Calculated degree of spin polarisation near the Fermi level and density of states near the Fermi level of crystals of three elements

The table collects the calculated degree of spin polarisation near the Fermi level and density of states near the Fermi level of 7 crystals of three elements, obtained with HISS as implemented in the unnamed code. The geometries used here had been obtained beforehand by relaxation with PBEsol. The column of mean atomic masses is given by the formula of each crystal rather than by the calculations.

| crystal | mean atomic mass (u) | degree of spin polarisation (%) | DOS within 0.2 eV of the Fermi level (states/eV per atom) |
|---|---|---|---|
| Sc2InCo (P4/mmm) | 65.9 | 13.1 | 0.31 |
| Sc2AlCo (P4/mmm) | 44.0 | 0.4 | 0.33 |
| Sc2GaCo (P4/mmm) | 54.6 | 1.2 | 0.30 |
| Sc2CoSn (P4/mmm) | 66.9 | 3.6 | 0.34 |
| MnGaNi (P6_3/mmc) | 61.1 | 15.8 | 0.24 |
| MnNiSi (P6_3/mmc) | 47.2 | 23.5 | 0.20 |
| MnInPd2 (Heusler) | 95.6 | 12.8 | 0.30 |

Values of the density of states near the Fermi level range from 0.20 states/eV per atom for MnNiSi to 0.34 states/eV per atom for Sc2CoSn. An inverse relation between degree of spin polarisation near the Fermi level and density of states near the Fermi level is seen: the crystals with a higher degree of spin polarisation near the Fermi level mostly show a lower density of states near the Fermi level. The tendency does not hold for Sc2InCo and Sc2GaCo. With a degree of spin polarisation near the Fermi level of 13.1 %, Sc2InCo exceeds Sc2GaCo (1.2 %), but its density of states near the Fermi level, 0.31 states/eV per atom, is higher than that of Sc2GaCo, 0.30 states/eV per atom. A mean density of states near the Fermi level of 0.32 states/eV per atom is obtained for the 4 crystals that contain scandium, and one of 0.25 states/eV per atom for the rest. Along the series Sc2AlCo 0.33 states/eV per atom, Sc2GaCo 0.30 states/eV per atom, Sc2InCo 0.31 states/eV per atom, in which one element is replaced by the next member of its group, the density of states near the Fermi level does not change monotonically.